Table 1 gives calculated values of band gap and effective electron mass for 7 crystals of space group C2. The calculations used PBE+D4 and were run in CP2K. Before these calculations, all structures had been relaxed with PBE. Unlike the other columns, the mean atomic mass comes from the formula alone.

```
crystal       band gap (eV)  electron mass (mₑ)  mean atomic mass (u)
AgAu3As4O12             1.5                 0.7                 59.52
Ag3AuAs4O12             1.1                 0.6                 50.61
CsRbGa2S4               2.8                 0.3                 60.76
AlInHgSe2O2             0.8                 0.2                 76.05
Mg2Zn3CdO6              1.1                 0.2                 37.76
AlInHgTe2Se2            0.8                 0.1                107.93
MgZn3Cd2O6              0.5                 0.1                 45.10
```

The data show a tendency for the band gap and the effective electron mass to move together. A crystal with a larger band gap mostly has a larger effective electron mass. The trend does not hold for CsRbGa2S4 relative to AgAu3As4O12. The band gap is larger for CsRbGa2S4 (2.8 eV) than for AgAu3As4O12 (1.5 eV). The effective electron mass of CsRbGa2S4 (0.3 mₑ) is nonetheless smaller than that of AgAu3As4O12 (0.7 mₑ). The band gap ranges from 0.5 eV for MgZn3Cd2O6 to 2.8 eV for CsRbGa2S4.